Point defects in crystals that contain molybdenum: calculated maximum gap near the Fermi level and distance to the site's neighbours

The following data cover 9 point defects in crystals that contain molybdenum. For each crystal they give the maximum gap near the Fermi level and distance to the site's neighbours, calculated with r2SCAN in VASP 6.6.1.

| crystal | crystal structure | defect | max. gap near the Fermi level (eV) | mean distance to neighbours (Å) |
|---|---|---|---|---|
| WMoTe4 | – | Bi-doped, sheet, cell of 36 atoms | 1.05 | 2.8671 |
| MoS2 | – | 4.17% I, sheet | 1.46 | 2.8196 |
| MoSeS | – | 8.33% Bi, sheet | 0.33 | 2.7537 |
| MoTe2 | – | 4.17% As, sheet | 1.12 | 2.5644 |
| WMoSeS3 | – | 16.7% Sc, sheet | 0.87 | 2.5579 |
| Mo2SeS3 | – | 8.33% P, sheet | 1.18 | 2.3817 |
| Rb2MoO4 | C2/m | Cl-doped, cell of 28 atoms | 3.13 | 2.3754 |
| Mg3MoN4 | Pmn2_1 | Ga-doped, cell of 32 atoms | 3.10 | 1.9930 |
| MoPO5 | P4/n | 5% N | 1.56 | 1.6584 |

Across the table, the distance to the site's neighbours is largest for Bi-doped WMoTe4 and smallest for MoPO5 with 5% N. The two values are 2.8671 Å and 1.6584 Å. Crystals with a larger maximum gap near the Fermi level tend to have a smaller distance to the site's neighbours. MoS2 with 4.17% I runs against this tendency when compared with WMoSeS3 with 16.7% Sc. Its maximum gap near the Fermi level is larger, with 1.46 eV as opposed to 0.87 eV. Its distance to the site's neighbours, however, is larger, with 2.8196 Å as opposed to 2.5579 Å. A further exception is Bi-doped WMoTe4, which has a larger maximum gap near the Fermi level than MoSeS with 8.33% Bi (1.05 eV against 0.33 eV). Its distance to the site's neighbours, however, is larger, at 2.8671 Å against 2.7537 Å.